For 10 crystals of space group P3m1, the table gives the maximum zone-centre phonon frequency without LO shift, formation energy and band gap. These values come from calculations with PBEsol+D3, carried out in SIESTA.

| crystal | max. phonon at Γ, no LO shift (cm⁻¹) | formation energy (eV/atom) | band gap (eV) |
|---|---|---|---|
| GaInSb2 | 213.3 | -0.06 | 0.00 |
| GaInAs2 | 252.9 | -0.23 | 0.00 |
| In4TeSe2S | 259.0 | -0.47 | 0.22 |
| Hg2SeS | 290.1 | -0.22 | 0.00 |
| Ga2In2Se3S | 302.1 | -0.56 | 0.38 |
| Al2BiAs | 358.2 | -0.09 | 0.00 |
| MgCd3Se2S2 | 367.0 | -0.81 | 1.07 |
| MgZn3Se2S2 | 386.3 | -0.90 | 1.80 |
| GaInN2 | 667.0 | -0.44 | 0.34 |
| Al2CS | 736.2 | -0.54 | 1.50 |

- On the whole, crystals with a higher formation energy have a smaller band gap, though there are exceptions.
- The tendency does not always hold. For GaInN2 the formation energy is -0.44 eV/atom, for In4TeSe2S it is -0.47 eV/atom. The band gap of GaInN2 is 0.34 eV, which is larger than the 0.22 eV of In4TeSe2S.
- The formation energy spans from -0.90 eV/atom for MgZn3Se2S2 up to -0.06 eV/atom for GaInSb2.
- The mean formation energy is -0.58 eV/atom for the 6 crystals that contain sulfur and -0.21 eV/atom for all the others.